Calculated density, minimum direct gap and mean nearest-neighbour distance for crystals of three elements

Using VASP 6.6.1 with r2SCAN+D3(BJ), we calculated the density, minimum direct gap and mean nearest-neighbour distance of 10 crystals of three elements. The table summarises these values. The mean atomic mass is not a calculated result. It follows directly from the chemical formula.

| crystal | density (g/cm³) | minimum direct gap (eV) | mean atomic mass (u) | mean nearest-neighbour distance (Å) |
|---|---|---|---|---|
| Bi4P2Se3 (P-3m1) | 7.762 | 0.51 | 126 | 2.852 |
| AlGa3Sb4 (R3m) | 5.250 | 0.63 | 90 | 2.644 |
| W2TeS3 (Pmc2_1) | 8.201 | 1.46 | 99 | 2.455 |
| Al2TeSe (P-3m1) | 3.868 | 1.94 | 65 | 2.544 |
| GaBN2 (P-6m2) | 3.574 | 2.08 | 27 | 1.688 |
| SrSnBr4 (P4/nmm) | 4.642 | 3.18 | 88 | 2.941 |
| ScHO2 (R-3m) | 3.238 | 4.94 | 19 | 1.434 |
| BeIBr (Ima2) | 3.853 | 5.02 | 72 | 2.268 |
| CsCaBr3 (cubic perovskite) | 3.753 | 5.50 | 83 | 3.072 |
| Si2CO6 (C2) | 2.980 | 7.34 | 18 | 1.481 |

CsCaBr3 has the largest mean nearest-neighbour distance of the table, 3.072 Å. At the other end is ScHO2, with 1.434 Å. Crystals with a higher mean atomic mass mostly have a larger mean nearest-neighbour distance as well, although this is a tendency rather than a strict rule. Not every pair follows this. Although W2TeS3 has a higher mean atomic mass than CsCaBr3 (99 u against 83 u), its mean nearest-neighbour distance is smaller (2.455 Å against 3.072 Å).